Each of the 15 crystals of space group Fmm2 in the table was calculated with r2SCAN in the unnamed plane-wave code, and the columns give the resulting density of states near the Fermi level and volume per atom.

```
crystal	DOS within 0.2 eV of the Fermi level (states/eV per atom)	volume per atom (Å³)
Ru	0.76	13.6
W2MoSi4Ge2	0.09	14.0
Ta3WSi2	0.67	15.6
Ta3MoSi2	0.73	15.6
TiTa3Si2	0.58	15.8
Ta3NbSi2	0.53	16.1
TaW3Mo	0.40	16.2
Ag3W4	0.55	16.4
HfTa3Si2	0.53	16.5
ZrTa3Si2	0.55	16.7
ZrTa2NbSi2	0.59	16.8
Zr3WSi2	0.56	17.8
Co2Sn3Pb	0.50	18.7
ZnCu2PbSe2S2	0.29	22.2
Th3LaZn2	1.08	27.2
```

The data give no sign of a clear connection between density of states near the Fermi level and volume per atom.